# Crystals that contain tin: mean nearest-neighbour distance and density

Calculations with optB88-vdW in SIESTA gave the mean nearest-neighbour distance and density of 16 crystals that contain tin. The table below shows the results. The mean atomic mass is not a calculated result. It follows from the chemical formula. Calculations of this kind do not show whether all of these crystals can be made. Some of them exist only on paper.

| crystal | structure | mean nearest-neighbour distance (Å) | density (g/cm³) | mean atomic mass (u) |
|---|---|---|---|---|
| Cd2SnPbP4 | I-4 | 2.5974 | 5.09 | 84.3 |
| SnO | Cmc2_1 | 2.1920 | 6.13 | 67.4 |
| Sc2SnTe4 | I-4m2 | 2.9196 | 5.37 | 102.7 |
| GeSnSe2 | Cmc2_1 | 2.7344 | 5.32 | 87.3 |
| ZrSnN2Cl2 | C2/m | 2.3500 | 4.72 | 51.5 |
| Ni2AgSn | Heusler | 2.6897 | 9.53 | 86.0 |
| GeSn3Se4 | Pm | 2.7640 | 5.52 | 93.1 |
| Hf3SnSe8 | P-3m1 | 2.7034 | 6.77 | 107.2 |
| Ni2SnBi | P-3m1 | 2.6096 | 9.87 | 111.3 |
| Sc2NiSnO6 | P-6m2 | 2.0071 | 4.95 | 36.3 |
| BaCa2Sn3O9 | P4/mmm | 2.2178 | 5.68 | 47.8 |
| Ag3Sn | Imm2 | 2.9585 | 9.32 | 110.6 |
| LuAuSn | half-Heusler | 2.8829 | 11.04 | 163.5 |
| LuHgSn | half-Heusler | 2.9674 | 10.20 | 164.8 |
| SnPbCl6 | P312 | 2.5730 | 3.65 | 67.3 |
| Si3Ge4Sn2C | Cm | 2.3148 | 4.65 | 62.4 |

The mean nearest-neighbour distance and the mean atomic mass tend to rise together. A larger mean nearest-neighbour distance usually goes with a higher mean atomic mass. Compare GeSn3Se4 and Ni2SnBi. The mean nearest-neighbour distance is 2.7640 Å for GeSn3Se4 and 2.6096 Å for Ni2SnBi. The mean atomic mass is 93.1 u for GeSn3Se4 and 111.3 u for Ni2SnBi. So GeSn3Se4 has the larger mean nearest-neighbour distance but the lower mean atomic mass. Sc2SnTe4 and LuAuSn have nearly the same mean nearest-neighbour distance, 2.9196 Å and 2.8829 Å. Their mean atomic mass differs clearly, at 102.7 u and 163.5 u.